### Table of work function, surface energy and mean nearest-neighbour distance: films with (010) faces

This table holds the work function, surface energy and mean nearest-neighbour distance of 11 films with (010) faces. All values were computed in the unnamed code at the r2SCAN level.

| crystal | crystal structure | film | work function (eV) | surface energy (J/m²) | mean nearest-neighbour distance (Å) |
|---|---|---|---|---|---|
| InSn(010) | Cmme | 6.9 Å | 4.0 | 0.4 | 3.1785 |
| FeAsSe(010) | P2_1/c | 14.5 Å | 4.7 | 1.1 | 2.3037 |
| Cu2SnTe3(010) | Imm2 | 12.9 Å | 4.5 | 0.3 | 2.5737 |
| MgAl5(010) | C2/m | 4.4 Å | 4.1 | 1.0 | 2.8003 |
| Nb2As3P(010) | Cm | 5.0 Å | 4.4 | 1.7 | 2.4929 |
| ScInN2(010) | C2/m | 4.8 Å | 4.1 | 2.5 | 2.1828 |
| Ti2CN(010) | C2/m | 7.5 Å | 3.5 | 3.4 | 2.0447 |
| Cu3AuSn4(010) | C2/m | 10.7 Å | 4.4 | 0.8 | 2.5896 |
| CaSb2(010) | P2_1/m | 4.3 Å | 4.4 | 0.5 | 2.9533 |
| Al2Ru(010) | Fddd | 10.0 Å | 4.8 | 2.6 | 2.5539 |
| Ta2WCN2(010) | Amm2 | 13.2 Å | 4.3 | 3.6 | 2.1684 |

The mean nearest-neighbour distance is largest for InSn(010) (3.1785 Å) and smallest for Ti2CN(010) (2.0447 Å). As a tendency, the crystals with the larger mean nearest-neighbour distances are those with the lower surface energies, with some exceptions. MgAl5(010) and Cu2SnTe3(010) go the other way. Although the mean nearest-neighbour distance of MgAl5(010) is larger (2.8003 Å versus 2.5737 Å), its surface energy of 1.0 J/m² is higher than the 0.3 J/m² found for Cu2SnTe3(010). Cu2SnTe3(010) and Al2Ru(010) have nearly the same mean nearest-neighbour distance, 2.5737 Å and 2.5539 Å, yet their surface energies clearly differ: 0.3 J/m² and 2.6 J/m².